**Table of electron affinity, ionisation energy and minimum direct gap for films with (111) faces**

For 17 films with (111) faces we calculated electron affinity, ionisation energy and minimum direct gap with HSE06@PBE, using GPAW 26.7.0, and collected the results in the table. These calculations start from structures that had already been relaxed with r2SCAN.

```
crystal        crystal structure              film  electron affinity (eV)  ionisation energy (eV)  minimum direct gap (eV)
Rb2S(111)           antifluorite            18.1 Å                   0.962                     3.6                     2.86
SrF2(111)               fluorite            13.2 Å                   1.063                     9.5                     8.49
CaF2(111)               fluorite             9.4 Å                   1.102                     9.8                     8.96
Li2Se(111)          antifluorite            17.4 Å                   1.132                     5.1                     4.02
K2Te(111)           antifluorite            19.0 Å                   1.284                     4.0                     2.81
BaCl2(111)              fluorite             8.4 Å                   1.469                     8.1                     6.73
Ca2Si(111)          antifluorite             8.3 Å                   1.709                     3.1                     1.53
CaCl2(111)              fluorite             3.8 Å                   2.030                     8.4                     6.50
Mg3P2(111)                 Pn-3m            13.8 Å                   2.563                     4.6                     2.06
Cs2SnCl6(111)              Fm-3m             6.0 Å                   3.432                     7.8                     4.36
Si(111)                  diamond  12.6 Å, H-capped                   3.506                     5.1                     2.41
Cs2SeBr6(111)              Fm-3m            18.5 Å                   3.986                     6.8                     2.82
Cs2PtI6(111)               Fm-3m             6.5 Å                   4.273                     6.1                     1.83
Cs2SnBr6(111)              Fm-3m            18.7 Å                   4.461                     7.1                     2.61
K2PtBr6(111)               Fm-3m             6.1 Å                   4.467                     7.1                     2.67
Rb2SnBr6(111)              Fm-3m            12.3 Å                   4.584                     7.2                     2.57
CdF2(111)               fluorite            15.6 Å                   4.713                     9.9                     5.46
```

The minimum direct gap ranges from 1.53 eV for Ca2Si(111) up to 8.96 eV for CaF2(111). Crystals with a higher ionisation energy mostly have a larger minimum direct gap as well. The tendency does not hold for Rb2SnBr6(111) and Li2Se(111). The ionisation energy of Rb2SnBr6(111) is higher, at 7.2 eV against 5.1 eV, but its minimum direct gap is smaller: 2.57 eV against 4.02 eV. Averaged over the 3 crystals that contain fluorine, the minimum direct gap is 7.64 eV, against 3.27 eV for the rest.